Calculations with G0W0@PBE in VASP 6.6.1 gave the minimum direct gaps of 14 crystals of four elements shown in the table. All structures had been relaxed beforehand using r2SCAN. Unlike the other columns, mean atomic mass does not come from the calculations but from the formula.

| crystal | minimum direct gap (eV) | mean atomic mass (u) |
|---|---|---|
| AlGaIn2P4 (Cm) | 2.0 | 56 |
| NaCSN (R3m) | 6.8 | 20 |
| BaTaNO2 (P4/mmm) | 0.9 | 73 |
| Li2TaNbO6 (R3) | 5.2 | 38 |
| Li2YScS4 (C2/m) | 3.4 | 34 |
| TiSi2GeO8 (P3m1) | 7.1 | 25 |
| Al2InBP4 (P3m1) | 0.8 | 38 |
| Ba2ScTaO6 (Pmm2) | 3.0 | 60 |
| BaSrTi2O6 (Cm) | 3.8 | 42 |
| AlGa5As4P2 (Pmm2) | 1.9 | 61 |
| ScAgTeS (Pmm2) | 1.1 | 78 |
| YScGa4N6 (Cm) | 3.7 | 41 |
| Al2InSb2As (Cm) | 1.2 | 81 |
| Li2MoGeO6 (R-3) | 3.8 | 28 |

Among the crystals listed, minimum direct gap is largest for TiSi2GeO8 and smallest for Al2InBP4, with 7.1 eV and 0.8 eV respectively. The data show a general tendency for mean atomic mass to fall as minimum direct gap rises. Ba2ScTaO6 and Al2InBP4 do not follow this tendency. The minimum direct gap of Ba2ScTaO6 is larger (3.0 eV vs. 0.8 eV), yet its mean atomic mass is higher than that of Al2InBP4 (60 u vs. 38 u). The 4 crystals that contain aluminium have a mean minimum direct gap of 1.5 eV. For the others, the mean is 3.9 eV.